For 9 crystals that contain oxygen, the maximum zone-centre phonon frequency without LO shift, effective electron mass and minimum optical phonon frequency were calculated with PBE in Quantum ESPRESSO. The results are listed in the table below.

| crystal | structure | max. phonon at Γ, no LO shift (cm⁻¹) | electron mass (mₑ) | min. optical phonon at Γ (cm⁻¹) |
|---|---|---|---|---|
| BaMgC2O6 | R-3m | 1417.5 | 0.966 | −84.0 |
| NaLiSO4 | P6_3 | 1179.8 | 0.611 | −86.0 |
| CsLi3O2 | P-3m1 | 849.2 | 0.494 | −48.0 |
| TiSiO4 | I4_1md | 848.5 | 1.984 | −108.7 |
| LaAlO3 | I4/mcm | 729.2 | 0.578 | −49.0 |
| Mg4PdO6 | R-3c | 677.9 | 0.560 | −106.8 |
| AlInO3 | R3m | 632.2 | 0.260 | 176.9 |
| In2O3 | P-3m1 | 485.7 | 0.114 | 89.3 |
| BaPbSO | R3m | 285.6 | 0.301 | 33.9 |

No crystal in the table exceeds the effective electron mass of TiSiO4, which is 1.984 mₑ, and none falls below that of In2O3, which is 0.114 mₑ. Crystals with a higher minimum optical phonon frequency tend to have a smaller effective electron mass. Compare BaMgC2O6 (minimum optical phonon frequency −84.0 cm⁻¹, effective electron mass 0.966 mₑ) with Mg4PdO6 (minimum optical phonon frequency −106.8 cm⁻¹, effective electron mass 0.560 mₑ). The minimum optical phonon frequency is higher for BaMgC2O6, but the effective electron mass is larger, contrary to the tendency. Compare TiSiO4 and Mg4PdO6. Their minimum optical phonon frequencies, −108.7 cm⁻¹ and −106.8 cm⁻¹, are close, while their effective electron masses, 1.984 mₑ and 0.560 mₑ, differ markedly. Where a phonon frequency in the table is negative, it is to be read as imaginary, and the structure is then not stable in this form. A calculated result does not establish that a crystal can be made, and some of the crystals considered here exist only on paper.